### Gap between filled and empty levels and defect formation energy, calculated for point defects in crystals that contain scandium

The table lists the gap between filled and empty levels and defect formation energy of 6 point defects in crystals that contain scandium, calculated with PBE in VASP.

| crystal | crystal structure | defect | gap between filled and empty levels (eV) | defect formation energy (eV) |
|---|---|---|---|---|
| ScIn2N3 | Cmc2_1 | Sc vacancy, cell of 23 atoms | 0.08 | 9.5 |
| Sc3InN4 | Pm-3m | N vacancy (next to 6 Sc), cell of 31 atoms | 0.00 | 3.7 |
| ScGaO3 | Cm | Sc vacancy (6-fold site), cell of 29 atoms | 0.11 | 11.8 |
| ScAl3O6 | R3 | Sc-on-Al antisite (site 1 of 3), cell of 40 atoms | 4.84 | -0.5 |
| Ba2ScTaO6 | P4/mmm | H interstitial, cell of 31 atoms | 0.64 | 3.1 |
| Sc2AlInN4 | Cm | Al-on-Sc antisite (site 1 of 2), cell of 32 atoms | 1.55 | 1.9 |

Where the gap between filled and empty levels is larger, the defect formation energy is mostly lower. For the Sc vacancy in ScGaO3 and the N vacancy in Sc3InN4 the order is different: the Sc vacancy in ScGaO3 has the larger gap between filled and empty levels (0.11 eV versus 0.00 eV), while its defect formation energy (11.8 eV) is higher than that of the N vacancy in Sc3InN4 (3.7 eV). The largest gap between filled and empty levels belongs to the Sc-on-Al antisite in ScAl3O6 and the smallest gap between filled and empty levels to the N vacancy in Sc3InN4.

The defects are neutral, and their energies are for atoms exchanged with the pure elements.